This covers 12 films with (110) faces. The ionisation energy, band gap and electron affinity in the table were all obtained from PBE+D3(BJ) calculations in CP2K. For the geometries, I used structures that had already been relaxed with PBE, a different method.

| crystal | crystal structure | film | ionisation energy (eV) | band gap (eV) | electron affinity (eV) |
|---|---|---|---|---|---|
| CsH(110) | CsCl type | 5.4 Å | 2.805 | 2.14 | 0.67 |
| SrS(110) | rock salt | 12.9 Å | 4.114 | 2.18 | 1.93 |
| Ba2S3(110) | I4_1md | 8.6 Å | 4.161 | 2.14 | 2.02 |
| GaSb(110) | zinc blende | 8.8 Å | 4.516 | 0.52 | 3.99 |
| Na2HgO2(110) | – | 7 Å, Hg at the surface | 4.783 | 1.88 | 2.91 |
| BAs(110) | zinc blende | 10.2 Å | 5.143 | 0.51 | 4.64 |
| InP(110) | zinc blende | 10.5 Å | 5.207 | 1.05 | 4.16 |
| GaN(110) | zinc blende | 8.0 Å | 5.678 | 1.38 | 4.30 |
| AgGaS2(110) | I-42d | 6.1 Å | 6.047 | 1.91 | 4.13 |
| CsKSnCl6(110) | F-43m | 7.4 Å | 7.240 | 2.71 | 4.53 |
| Cs2PbCl6(110) | Fm-3m | 7.7 Å | 7.326 | 1.75 | 5.57 |
| Mg2As2O7(110) | C2/m | 5.2 Å | 7.680 | 2.97 | 4.71 |

Of all the crystals listed, Mg2As2O7(110) has the highest ionisation energy and CsH(110) the lowest ionisation energy: 7.680 eV and 2.805 eV, respectively. Broadly, the crystals with a higher ionisation energy are the ones with a larger electron affinity, though there are exceptions. It doesn't hold for AgGaS2(110) and BAs(110). With 6.047 eV against 5.143 eV, AgGaS2(110) has the higher ionisation energy of the two, yet its electron affinity (4.13 eV) is smaller than that of BAs(110) (4.64 eV).